Computed mean nearest-neighbour distance and surface energy across films that contain oxygen

Listed are 6 films that contain oxygen together with their mean nearest-neighbour distance and surface energy. The numbers come from calculations with PET-OMat-S+D3(BJ), run in UPET 0.3.1.

| crystal | crystal structure | film | mean nearest-neighbour distance (Å) | surface energy (J/m²) |
|---|---|---|---|---|
| LiSiNO(100) | Pca2_1 | 13.0 Å | 1.6988 | 1.972 |
| SnSiO4(010) | P2_1/c | 4.6 Å | 1.7714 | 1.213 |
| Cu2O(111) | Pn-3m | 4.9 Å | 1.8390 | 1.189 |
| Rh2O3(0001) | R-3c | 4.7 Å | 1.9337 | 1.361 |
| ZnHgO2(11-20) | P3m1 | 6.7 Å | 1.9652 | 0.570 |
| MgSn2O3(010) | P2_1/m | 6.0 Å | 2.0747 | 0.849 |

The mean nearest-neighbour distance spans a range from 1.6988 Å for LiSiNO(100) up to 2.0747 Å for MgSn2O3(010), which mark the smallest and largest values in the set. The mean nearest-neighbour distance mostly runs against the surface energy. Crystals whose surface energy is higher generally show a smaller mean nearest-neighbour distance. Compare Rh2O3(0001) with SnSiO4(010). The surface energy is 1.361 J/m² for Rh2O3(0001) and 1.213 J/m² for SnSiO4(010), so Rh2O3(0001) has the higher surface energy. Even so, its mean nearest-neighbour distance is larger: 1.9337 Å against 1.7714 Å.